### Computed effective electron masses of crystals of space group Cm

Here you will find calculated values of the effective electron masses for 13 crystals of space group Cm. The calculations were done with PBE in Quantum ESPRESSO. The mean atomic mass needs no calculation. It is given by the formula of each crystal.

| crystal | mean atomic mass (u) | electron mass (mₑ) |
|---|---|---|
| Ge6SnTe6Se | 99.9 | 0.266 |
| Cu3I2Br | 87.4 | 0.151 |
| SiGe2PbS5 | 60.1 | 0.531 |
| MgZrTa2O8 | 50.5 | 1.448 |
| Rb6AlGaO6 | 50.4 | 0.376 |
| GaInO3 | 46.5 | 0.167 |
| VMn2BiO7 | 43.8 | 0.978 |
| Sc2AlInO6 | 32.8 | 0.423 |
| MgMnSO | 31.8 | 0.392 |
| ScZn2Al3O8 | 27.5 | 0.368 |
| Al2GaBN4 | 23.8 | 0.356 |
| CsLiH4SO5 | 21.3 | 1.180 |
| B4PN3 | 14.5 | 0.363 |

MgZrTa2O8 has the largest effective electron mass in this set, 1.448 mₑ, while Cu3I2Br has the smallest, 0.151 mₑ. There is no clear connection between the mean atomic mass and the effective electron mass among these crystals.

The calculations say nothing about whether all of these crystals can be made, and a few of them exist only on paper.